In the following table, 8 crystals of space group C2/m are compared by their band gap and volume per atom, as calculated with LDA in SIESTA.

```
crystal     band gap (eV)  volume per atom (Å³)
Ga3AlN4             1.190                  9.01
ZrNbN2              0.000                 11.00
Zr4Hf3N7            0.000                 11.43
ZrTaC2              0.000                 11.57
Sc2AlAg3O6          2.011                 12.28
Li2P3               0.702                 18.13
AlCuBr4             1.244                 23.24
Te                  0.000                 31.41
```

A mean band gap of 1.482 eV is found for the 3 crystals that contain aluminium, against 0.140 eV for all others in the table. For the crystals listed, the band gap varies without any clear dependence on the volume per atom.